### Calculated values of maximum atomic spin moment, surface energy and density of states near the Fermi level for films with (100) faces that contain nickel

Using PBEsol in GPAW 26.7.0, we calculated the maximum atomic spin moment, surface energy and density of states near the Fermi level of 11 films with (100) faces that contain nickel, which the table below summarizes.

| crystal | crystal structure | film | max. spin moment of an atom (μB) | surface energy (J/m²) | DOS within 0.2 eV of the Fermi level (states/eV per atom) |
|---|---|---|---|---|---|
| CoNiCu2(100) | I-4m2 | 3.5 Å | 1.7 | 2.105 | 1.067 |
| FeNi3(100) | Pmmn | 4.0 Å | 2.8 | 2.341 | 1.258 |
| AlCo2Ni(100) | I4/mmm | 7.0 Å | 1.4 | 2.576 | 1.291 |
| Ni3Pd(100) | Pmmn | 8.3 Å | 0.8 | 1.985 | 1.940 |
| BaCoNiAs2(100) | I-4m2 | 4.0 Å | 0.6 | 0.918 | 0.784 |
| CeNi2Ge2(100) | I4/mmm | 6.1 Å | 0.7 | 1.695 | 1.883 |
| FeNi4(100) | C2/m | 3.6 Å | 2.8 | 2.720 | 1.594 |
| CoNi4(100) | C2/m | 7.1 Å | 1.8 | 2.737 | 1.397 |
| Fe4Ni(100) | C2/m | 5.7 Å | 2.8 | 3.191 | 1.067 |
| FeCoNi(100) | C2/m | 18.1 Å | 2.7 | 2.327 | 0.902 |
| FeNi(100) | Pmmn | 3.8 Å | 2.9 | 2.669 | 1.083 |

The maximum atomic spin moment is largest for FeNi(100) (2.9 μB) and smallest for BaCoNiAs2(100) (0.6 μB). The maximum atomic spin moment mostly increases together with the surface energy. CoNi4(100) departs from this trend. Its surface energy is higher than that of FeNi3(100) (2.737 J/m² against 2.341 J/m²), yet its maximum atomic spin moment is smaller (1.8 μB against 2.8 μB). A further exception involves AlCo2Ni(100) and FeCoNi(100): AlCo2Ni(100) has the higher surface energy (2.576 J/m² against 2.327 J/m² for FeCoNi(100)), while its maximum atomic spin moment (1.4 μB) is smaller than that of FeCoNi(100) (2.7 μB). FeNi4(100) and CoNi4(100) are close in surface energy (2.720 J/m² versus 2.737 J/m²) but differ clearly in maximum atomic spin moment (2.8 μB versus 1.8 μB). The mean maximum atomic spin moment is 2.8 μB among the 5 crystals that contain iron and 1.2 μB among the rest.